Calculated formation energy and density for crystals of two elements

The table lists formation energy and density for 10 crystals of two elements. All values were calculated with LDA in CP2K. Densities from LDA are usually slightly too high. This is because LDA usually gives slightly smaller volumes than measured.

```
crystal  structure  formation energy (eV/atom)  density (g/cm³)
SiO2           R32                      −2.961            2.141
FeTe2        P-3m1                      −0.023            7.697
CaPb        P4/mmm                      −0.674            7.559
ZrTe5         Cmcm                      −0.503            6.251
VN       NiAs type                      −1.568            6.539
ZrH       P4_2/mmc                      −0.604            6.184
Ni3S2          R32                      −0.566            6.432
CaGa2         R-3m                      −0.388            4.319
Ge3P4         P31c                       0.150            3.910
AlIn          Cmmm                       0.195            5.584
```

No clear tendency links the density to the formation energy in these data. Of all crystals in the table, FeTe2 has the highest density, with 7.697 g/cm³. SiO2 has the lowest, with 2.141 g/cm³.